We calculated the volume per atom and density of 14 crystals with the Heusler structure with SevenNet-0, using SevenNet 0.13.0. The values are collected below. The column for mean atomic mass is taken from the formula of each crystal rather than calculated.

```
crystal,mean atomic mass (u),volume per atom (Å³),density (g/cm³)
BeAgPt2,126.8,14.806,14.217
CuAu2Sn,144.0,18.343,13.040
Fe2RuPb,105.0,15.254,11.430
HfNi2Sb,104.4,15.448,11.223
AlFe2W,80.6,12.608,10.619
Al2CoIr,76.3,12.852,9.855
MnPd2Sb,97.4,16.996,9.515
VFe2Sn,70.3,13.365,8.739
ZrNi2Sb,82.6,15.757,8.704
MnCo2Ge,61.4,11.784,8.647
MnFe2Ge,59.8,11.594,8.567
TiNi2Sb,71.8,14.306,8.329
Ni2CuSi,52.3,11.056,7.848
Al2CoRh,54.0,12.719,7.044
```

There is a general tendency for the volume per atom to be larger in crystals where the mean atomic mass is higher. An exception appears with BeAgPt2, whose mean atomic mass of 126.8 u exceeds that of MnPd2Sb (97.4 u). Its volume per atom, 14.806 Å³, is nevertheless smaller than that of MnPd2Sb, 16.996 Å³. Among the 4 crystals that contain antimony, the volume per atom averages 15.627 Å³. The other crystals average 13.438 Å³.